Each row of the table corresponds to one of 11 crystals of space group P4/mmm and gives its Debye temperature and volume per atom. The values were calculated with r2SCAN using the unnamed plane-wave code.

```
crystal	elastic Debye temperature (K)	volume per atom (Å³)
Ga2Ru	394.6	16.72
ThSc	209.5	28.54
Hf2TaNbC4	614.2	11.77
TiTaW2	274.3	16.37
Th2AsP	225.8	23.45
HfTi3C4	768.3	10.79
Lu2Ga8Cu	275.6	17.56
Li5TiAs2N	546.9	13.70
AlRu2Ge	495.6	13.27
Al6Co3PtRu2	533.0	12.54
V2AlFe3	604.4	11.63
```

- The Debye temperature is highest for HfTi3C4, with 768.3 K, and lowest for ThSc, with 209.5 K.
- A higher Debye temperature mostly goes together with a smaller volume per atom in this set, with some exceptions.
- Set against TiTaW2, Ga2Ru breaks the pattern: with 394.6 K its Debye temperature is higher than the 274.3 K of TiTaW2, but with 16.72 Å³ its volume per atom is larger than the 16.37 Å³ of TiTaW2.